The following table summarizes the distance to the site's neighbours, substitution energy and change in volume per atom of 7 lead-doped crystals that contain oxygen, as calculated with UPET 0.3.1 at the PET-OMat-S+D3(BJ) level.

```
crystal     crystal structure                      defect  mean distance to neighbours (Å)  substitution energy (eV)  change in volume (%)
AlGa2InO6                  R3  Pb-doped, cell of 40 atoms                           2.2127                     6.756                  3.79
InCuO2               P6_3/mmc  Pb-doped, cell of 32 atoms                           2.3540                     2.061                  2.52
SrSc2O4                  Cmcm  Pb-doped, cell of 42 atoms                           2.3540                     7.379                  2.50
Al3InO6                    R3  Pb-doped, cell of 40 atoms                           2.3373                     2.899                  1.36
LaAuO2               P6_3/mmc  Pb-doped, cell of 32 atoms                           2.5312                     6.733                  0.65
Sr2ZrSnO6                I4/m  Pb-doped, cell of 30 atoms                           2.7630                     4.219                  0.27
Ba3HfTi2O9               Pmm2  Pb-doped, cell of 30 atoms                           2.9175                     4.048                 −0.35
```

No consistent trend linking the substitution energy to the change in volume per atom can be identified from the values listed. Among the crystals considered, Pb-doped SrSc2O4 has the highest substitution energy, at 7.379 eV, while the lowest substitution energy, 2.061 eV, is obtained for Pb-doped InCuO2.

All defects are neutral, and their energies refer to atoms exchanged with the pure elements.